## A table of minimum direct gaps for crystals that contain silicon

This table collects calculated minimum direct gaps for 11 crystals that contain silicon, obtained with LDA in FLEUR MaX-R8.1. Before these calculations, the structures were relaxed with a different method, PBEsol. The column for mean atomic mass follows from the formula of each crystal and does not depend on the calculations.

<table>
<tr><th>crystal</th><th>structure</th><th>mean atomic mass (u)</th><th>minimum direct gap (eV)</th></tr>
<tr><td>SiTeO4</td><td>Cmmm</td><td>36.61</td><td>0.9</td></tr>
<tr><td>ZrSiC2</td><td>P3m1</td><td>35.83</td><td>0.9</td></tr>
<tr><td>SiPbS4</td><td>I-4</td><td>60.59</td><td>0.9</td></tr>
<tr><td>TiSiC2</td><td>P6_3mc</td><td>24.99</td><td>1.0</td></tr>
<tr><td>Si2GeN4</td><td>Imma</td><td>26.40</td><td>1.8</td></tr>
<tr><td>SiGe3O8</td><td>Immm</td><td>31.16</td><td>2.2</td></tr>
<tr><td>Si2SnC3</td><td>P3m1</td><td>35.15</td><td>2.5</td></tr>
<tr><td>Si2GeC3</td><td>P3m1</td><td>27.47</td><td>3.0</td></tr>
<tr><td>Si3GeO8</td><td>Cmmm</td><td>23.74</td><td>3.8</td></tr>
<tr><td>Si3GeO8</td><td>Pmmm</td><td>23.74</td><td>3.9</td></tr>
<tr><td>Si3N4</td><td>I-43d</td><td>20.04</td><td>4.1</td></tr>
</table>

With a mean atomic mass of 35.83 u, ZrSiC2 is very close to Si2SnC3 (35.15 u), but its minimum direct gap of 0.9 eV differs clearly from the 2.5 eV of Si2SnC3. Crystals with a higher mean atomic mass mostly have a smaller minimum direct gap. An exception is Si2SnC3, whose mean atomic mass of 35.15 u is higher than that of TiSiC2 (24.99 u), while its minimum direct gap, 2.5 eV, is larger than that of TiSiC2, 1.0 eV. For the 5 crystals that contain germanium, the mean minimum direct gap comes to 2.9 eV. The remaining crystals have a mean of 1.7 eV.